A look at mean nearest-neighbour distance, density and minimum direct gap in crystals of space group I-42m

What follows are the calculated mean nearest-neighbour distance, density and minimum direct gap of 13 crystals of space group I-42m. The method was WC, and the program was SIESTA. The mean atomic mass is not a computed result. It follows directly from each formula.

| crystal | mean nearest-neighbour distance (Å) | density (g/cm³) | minimum direct gap (eV) | mean atomic mass (u) |
|---|---|---|---|---|
| NaAg2SbS4 | 2.487 | 4.0 | 0.59 | 61.09 |
| HfZnAu2S4 | 2.393 | 7.2 | 1.26 | 95.76 |
| ZnAu2SiS4 | 2.276 | 6.3 | 0.46 | 76.96 |
| BaSrZr2O6 | 2.215 | 5.9 | 3.45 | 50.34 |
| SrZr2PbO6 | 2.197 | 6.8 | 3.35 | 57.33 |
| SrCaZr2O6 | 2.172 | 5.0 | 3.70 | 40.61 |
| NaLaHf2O6 | 2.161 | 7.7 | 3.97 | 61.49 |
| Hf2TiSnO8 | 1.981 | 8.3 | 1.88 | 54.30 |
| ZrHf2TiO8 | 1.978 | 8.0 | 3.43 | 52.01 |
| Cs3TaO8 | 1.899 | 5.4 | 3.31 | 58.97 |
| Rb3TaO8 | 1.869 | 4.8 | 3.27 | 47.11 |
| K3TaO8 | 1.842 | 4.0 | 3.22 | 35.52 |
| Zn3BeO4 | 1.781 | 5.4 | 1.73 | 33.64 |

NaAg2SbS4 has the largest mean nearest-neighbour distance in the table. The smallest belongs to Zn3BeO4. The mean atomic mass and the mean nearest-neighbour distance mostly move together. A higher mean atomic mass usually comes with a larger mean nearest-neighbour distance. The tendency does not hold for Cs3TaO8 and BaSrZr2O6. Of the two, Cs3TaO8 has the higher mean atomic mass, at 58.97 u compared with 50.34 u. But its mean nearest-neighbour distance of 1.899 Å is smaller than the 2.215 Å of BaSrZr2O6. One more pair runs against the pattern, ZrHf2TiO8 and SrCaZr2O6. Of the two, ZrHf2TiO8 has the higher mean atomic mass, 52.01 u against 40.61 u. Its mean nearest-neighbour distance is still smaller, at 1.978 Å compared with 2.172 Å for SrCaZr2O6. In K3TaO8 1.842 Å, Rb3TaO8 1.869 Å, Cs3TaO8 1.899 Å, a single element moves down its group. The mean nearest-neighbour distance climbs steadily along the way.

Calculations like these cannot tell whether every one of these crystals can actually be made. Some of them exist only on paper.